For 8 crystals of two elements, the elastic constant C12, transverse speed of sound and longitudinal speed of sound were calculated with SevenNet-l3i5 in SevenNet and are given in the table.

```
crystal     structure  C12 (GPa)  transverse speed of sound (km/s)  longitudinal speed of sound (km/s)
InAs         wurtzite         36                              2.01                                3.84
Ca2Si    antifluorite         18                              3.11                                5.54
Fe3Pt2         P4/mmm         68                              1.66                                3.03
Mo3Si           Pm-3n        205                              2.93                                6.44
V3Si            Pm-3n        143                              3.05                                6.58
VN          rock salt        216                              2.56                                7.86
MnZn3      Cu3Au type         93                              1.83                                4.24
Ta3Si           Pm-3n        122                              2.56                                4.82
```

The elastic constant C12 ranges from 18 GPa for Ca2Si to 216 GPa for VN. Most crystals with a higher longitudinal speed of sound also show a higher elastic constant C12. Compared with Fe3Pt2, Ca2Si goes against the tendency. Its longitudinal speed of sound is higher (5.54 km/s against 3.03 km/s), but its elastic constant C12 is lower (18 GPa against 68 GPa).